Values of change in volume per atom and distance to the site's neighbours for point defects in crystals that contain germanium

Here we look at 12 point defects in crystals that contain germanium. For each one the table gives change in volume per atom and distance to the site's neighbours, calculated with LDA using SIESTA.

| crystal | crystal structure | defect | change in volume (%) | mean distance to neighbours (Å) |
|---|---|---|---|---|
| GeSb2Se4 | R3m | As-doped, cell of 28 atoms | -1.05 | 2.9108 |
| Si5Ge4Sn3 | P3m1 | 11.1% Ga | -1.52 | 2.4296 |
| Si4Ge3Sn | Pm | 8.33% Bi | 2.27 | 2.6865 |
| Ge3Sn | P-6m2 | 25% In | -0.25 | 2.6568 |
| Ge2Sb2Te5 | P-3m1 | 20% As | -6.56 | 2.8287 |
| Sc2GeSb2Se7 | P-3m1 | 14.3% I | 3.03 | 3.3426 |
| Mg4GeSnO8 | P3m1 | Li-doped, cell of 28 atoms | 1.10 | 2.2448 |
| Si4Ge7Sn | P3m1 | 6.25% P | 0.04 | 2.4945 |
| GeSnSe2 | Pmn2_1 | 12.5% Al | -1.90 | 2.4975 |
| HgGeSb2 | R3m | 7.14% Si | -2.54 | 2.4908 |
| Si5Ge4Sn | R3m | 25% Sb | 5.29 | 2.6125 |
| PbGeO3 | cubic perovskite | 25% Ga | 1.03 | 2.6382 |

For the distance to the site's neighbours, the two ends of the range are Sc2GeSb2Se7 with 14.3% I and Li-doped Mg4GeSnO8. Sc2GeSb2Se7 with 14.3% I sits at the top with 3.3426 Å, and Li-doped Mg4GeSnO8 sits at the bottom with 2.2448 Å. Put the distance to the site's neighbours column next to the change in volume per atom column and no pattern appears. In this set there is no clear link between them.